### Point defects in crystals that contain scandium compared by maximum gap near the Fermi level and defect formation energy

This table covers 6 point defects in crystals that contain scandium. Its columns hold the maximum gap near the Fermi level and defect formation energy, which we obtain from LDA calculations in GPAW.

| crystal | crystal structure | defect | max. gap near the Fermi level (eV) | defect formation energy (eV) |
|---|---|---|---|---|
| ScSnSbTe4 | – | Sn-on-Sb antisite, sheet, cell of 28 atoms | 0.53 | −0.3 |
| ScBiTeSeS | – | Se-on-S antisite (next to 2 Bi and 4 Sc), sheet, cell of 20 atoms | 0.55 | 0.4 |
| ScAlInN3 | P3m1 | N vacancy (next to 3 Al and 3 In), cell of 23 atoms | 0.93 | 3.0 |
| ScAlN2 | R3m | N vacancy (next to 1 Al and 3 Sc), cell of 27 atoms | 1.11 | 4.7 |
| ScAl5N6 | R3 | N vacancy (site 2 of 4), cell of 23 atoms | 1.58 | 5.4 |
| ScZnAlO4 | Imma | Zn-on-Sc antisite, cell of 28 atoms | 3.03 | 6.9 |

We find the highest defect formation energy for the Zn-on-Sc antisite in ScZnAlO4, at 6.9 eV, and the lowest defect formation energy for the Sn-on-Sb antisite in ScSnSbTe4, at −0.3 eV. In this table, the order by maximum gap near the Fermi level and the order by defect formation energy agree completely.

The defects are neutral, and their energies refer to atoms exchanged with the pure elements.